Data brief on films with (10-10) faces: density of states near the Fermi level, work function and surface energy

The table lists 10 films with (10-10) faces with their density of states near the Fermi level, work function and surface energy. I calculated all values with PBEsol in CP2K 2026.2.

```
crystal          crystal structure    film  DOS within 0.2 eV of the Fermi level (states/eV per atom)  work function (eV)  surface energy (J/m²)
Pd(10-10)                 P6_3/mmc   9.5 Å                                                      2.138                 5.3                   1.79
CoPd(10-10)              NiAs type   4.6 Å                                                      1.382                 5.0                   1.90
NbW2(10-10)                  P-3m1   3.9 Å                                                      1.034                 4.5                   3.61
Ti2NbAl3(10-10)              P-3m1  15.6 Å                                                      0.776                 4.2                   2.05
ScHf2C3(10-10)               P-3m1   5.7 Å                                                      0.755                 4.0                   3.97
ZrRuAs(10-10)                P-62m  17.0 Å                                                      0.674                 3.8                   2.28
NbN(10-10)               NiAs type   7.7 Å                                                      0.480                 3.6                   2.56
Au5Sn(10-10)                   R32   7.4 Å                                                      0.413                 5.0                   1.02
NbSiC2(10-10)               P6_3mc   8.3 Å                                                      0.331                 4.9                   1.78
Ag(10-10)                 P6_3/mmc   7.4 Å                                                      0.267                 4.6                   1.06
```

Where the work function is larger, the surface energy is usually lower. I note an exception in CoPd(10-10) and Ag(10-10). The work function is 5.0 eV for CoPd(10-10) and 4.6 eV for Ag(10-10), and the surface energy is 1.90 J/m² and 1.06 J/m², so the surface energy of CoPd(10-10) is higher. NbW2(10-10) compared with ZrRuAs(10-10) is a further case. Its work function is larger (4.5 eV vs. 3.8 eV), and its surface energy is nevertheless higher (3.61 J/m² vs. 2.28 J/m²).